The following table holds calculated values. It gives the change in volume per atom and distance to the site's neighbours for 15 point defects in crystals that contain magnesium. The calculations used PBE in VASP.

```
crystal     crystal structure                      defect  change in volume (%)  mean distance to neighbours (Å)
Mg2Mn2N                  Cmmm  Cu-doped, cell of 30 atoms                  -0.8                             2.88
MgSiN2                   R-3m  Au-doped, cell of 28 atoms                   4.0                             2.29
LiMg6GaO8              P4/mmm  In-doped, cell of 32 atoms                   4.8                             2.20
MgZn3Cd2O6               P3m1  In-doped, cell of 36 atoms                   0.2                             2.10
SrMg2N2                 P-3m1                    12.5% Sb                   4.9                             2.44
MgCu2             cubic Laves  Zn-doped, cell of 24 atoms                   0.7                             2.50
MgZnO2                   P3m1  Al-doped, cell of 32 atoms                  -0.1                             1.82
Mg2ZnCdO4                 R3m  Bi-doped, cell of 32 atoms                   2.9                             2.43
MgTe              zinc blende                    12.5% Sb                   3.9                             3.06
MgAlAu2              P6_3/mmc  Sn-doped, cell of 32 atoms                   1.7                             2.81
MgPd3                  I4/mmm                    8.33% Cd                   2.0                             2.83
Mg3ZnO4                  P3m1  In-doped, cell of 32 atoms                   2.8                             2.14
MgZnCd2O4                P3m1  Al-doped, cell of 32 atoms                  -2.8                             1.81
Ca2LiMg               Heusler  Cu-doped, cell of 32 atoms                  -1.9                             3.27
Rb2Mg2BiSb               P4mm  Na-doped, cell of 24 atoms                   1.3                             3.11
```

In this table, the change in volume per atom and the distance to the site's neighbours show no clear relation. Among these crystals, the change in volume per atom is largest for SrMg2N2 with 12.5% Sb (4.9 %). It is smallest for Al-doped MgZnCd2O4 (-2.8 %).